# The minimum direct gap and effective hole mass of crystals that contain strontium

For a first look at crystals that contain strontium, the table shows the minimum direct gap and effective hole mass of 6 of them, as calculated with WC in SIESTA. Before these calculations, the crystal structures had been relaxed with a different method, PBE. The mean atomic mass is worked out from the formula, not from the calculations.

| crystal | minimum direct gap (eV) | hole mass (mₑ) | mean atomic mass (u) |
|---|---|---|---|
| Ba2SrHf3O9 (P-3m1) | 3.69 | 1.2 | 69.4 |
| Ba3SrNb2O9 (P6_3/mmc) | 3.27 | 2.4 | 55.3 |
| Ba2SrZr3O9 (P-3m1) | 3.25 | 1.2 | 52.0 |
| Ba2SrTi3O9 (P3m1) | 2.58 | 1.4 | 43.3 |
| SrMn2O4 (Fddd) | 1.89 | 2.2 | 37.4 |
| SrLi2Nb2O7 (I4/mmm) | 1.93 | 1.7 | 33.3 |

The largest minimum direct gap belongs to Ba2SrHf3O9 (3.69 eV), and the smallest to SrMn2O4 (1.89 eV). Crystals with a larger minimum direct gap mostly have a higher mean atomic mass as well. The trend is not followed by SrLi2Nb2O7 and SrMn2O4. The minimum direct gap of SrLi2Nb2O7 is larger (1.93 eV, against 1.89 eV for SrMn2O4), while the mean atomic mass of SrLi2Nb2O7, at 33.3 u, is lower than the 37.4 u of SrMn2O4.